Calculated Young's modulus, elastic constant C13 and formation energy for crystals of four elements

The table lists 10 crystals of four elements with their Young's modulus, elastic constant C13 and formation energy. I calculated all values with MACE-MPA-0 in MACE 0.3.16.

| crystal | structure | Young's modulus (GPa) | C13 (GPa) | formation energy (eV/atom) |
|---|---|---|---|---|
| ZrNb2VN4 | P3m1 | 396.72 | 190.5 | -1.19 |
| LaLuAl2O6 | P4/mmm | 304.94 | 119.0 | -3.37 |
| ScAl2InO6 | P-3m1 | 242.94 | 131.6 | -2.91 |
| Sr2HfTaO6 | P4/mmm | 202.67 | 85.3 | -3.26 |
| ScNbGe2O8 | I-4 | 192.00 | 123.2 | -2.43 |
| KRu2BiO6 | P4/mmm | 152.80 | 141.1 | -1.21 |
| TiCdSeO2 | P4/mmm | 126.41 | 28.7 | -1.70 |
| Ta2InCuO6 | R32 | 121.85 | 108.8 | -2.14 |
| Zn3Cd2Se4S | R3m | 52.38 | 31.1 | -0.68 |
| GaIn4Sb3As2 | R3m | 51.07 | 26.6 | -0.16 |

The Young's modulus and the elastic constant C13 tend to rise together in this table. I note an exception in LaLuAl2O6 and KRu2BiO6. The Young's modulus is 304.94 GPa for LaLuAl2O6 and 152.80 GPa for KRu2BiO6, and the elastic constant C13 is 119.0 GPa and 141.1 GPa, so the elastic constant C13 of LaLuAl2O6 is lower.